**Substitution energy and maximum atomic spin moment for a set of point defects in crystals that contain selenium**

Using GPAW and PBEsol, we calculated the substitution energy and maximum atomic spin moment of 9 point defects in crystals that contain selenium, and the table that follows lists them for each crystal.

```
crystal     crystal structure                             defect  substitution energy (eV)  max. spin moment of an atom (μB)
BaNiSe2                  R-3m         As-doped, cell of 32 atoms                     1.041                              1.14
CaCu2SnSe4                I-4         Ni-doped, cell of 32 atoms                     0.536                              0.68
GaCuSe2                 I-42d         Ti-doped, cell of 32 atoms                    −0.304                              0.63
Ga2TeSe2               I4_1md         Sb-doped, cell of 30 atoms                     1.241                              0.28
ZnSe2                    Pa-3          I-doped, cell of 24 atoms                     0.813                              0.24
GeSnSeS3                   P1         As-doped, cell of 36 atoms                     1.383                              0.23
Mg4TeSe3                P-43m         As-doped, cell of 32 atoms                     2.820                              0.21
Al2SeS                      –  As-doped, sheet, cell of 36 atoms                     2.155                              0.19
Al2TeSe                     –  Sb-doped, sheet, cell of 36 atoms                     2.128                              0.18
```

Crystals with a higher substitution energy tend to have a smaller maximum atomic spin moment. You can see an exception in As-doped BaNiSe2 and Ti-doped GaCuSe2: As-doped BaNiSe2 has the higher substitution energy of the two, 1.041 eV compared with −0.304 eV, and still its maximum atomic spin moment (1.14 μB) is larger than that of Ti-doped GaCuSe2 (0.63 μB).

The maximum atomic spin moment ranges from 0.18 μB for Sb-doped Al2TeSe up to 1.14 μB for As-doped BaNiSe2. For the 3 crystals in the table that contain tellurium, the maximum atomic spin moment averages 0.22 μB. The other crystals have a mean maximum atomic spin moment of 0.52 μB. The defect energies are for neutral defects, with atoms exchanged with the pure elements.